# How crystals of 5 elements compare: maximum atomic spin moment, density and volume per atom

We calculated the maximum atomic spin moment, density and volume per atom of 8 crystals of 5 elements. The method was PBEsol, and the program was VASP. The results fill the table below. The mean atomic mass is bookkeeping. It follows from the formula of each crystal.

| crystal | structure | max. spin moment of an atom (μB) | mean atomic mass (u) | density (g/cm³) | volume per atom (Å³) |
|---|---|---|---|---|---|
| Mg2Cr2P2BrCl | Cmm2 | 3.5 | 41 | 2.9 | 23.3 |
| Ba4NbRuPb2O12 | I4/mmm | 1.3 | 67 | 7.5 | 14.8 |
| BaFePbBiO6 | F-43m | 2.4 | 71 | 8.5 | 13.8 |
| SrZrOsPbO6 | I-4 | 1.4 | 67 | 8.5 | 13.1 |
| Na4Cr2NiPdF14 | C2/m | 2.8 | 29 | 3.7 | 12.7 |
| SrZrVPbO6 | F-43m | 0.9 | 53 | 7.0 | 12.6 |
| AlInCu2Sn2O8 | C2/m | 0.2 | 45 | 6.3 | 11.9 |
| HfTiNbVN4 | P2/m | 0.6 | 53 | 8.8 | 10.0 |

The volume per atom ranges from 10.0 Å³ for HfTiNbVN4 up to 23.3 Å³ for Mg2Cr2P2BrCl. Crystals with a larger volume per atom mostly have a larger maximum atomic spin moment as well. The rule is not strict, though. The tendency does not hold for Ba4NbRuPb2O12 and Na4Cr2NiPdF14. With 14.8 Å³ against 12.7 Å³, Ba4NbRuPb2O12 has the larger volume per atom, but with 1.3 μB against 2.8 μB, its maximum atomic spin moment is smaller. Na4Cr2NiPdF14 and SrZrVPbO6 have nearly the same volume per atom, 12.7 Å³ and 12.6 Å³. Their maximum atomic spin moment differs clearly, though: 2.8 μB against 0.9 μB.

Keep in mind that a calculated crystal is not always a real one. These results do not show whether each can be made, and some exist only on paper.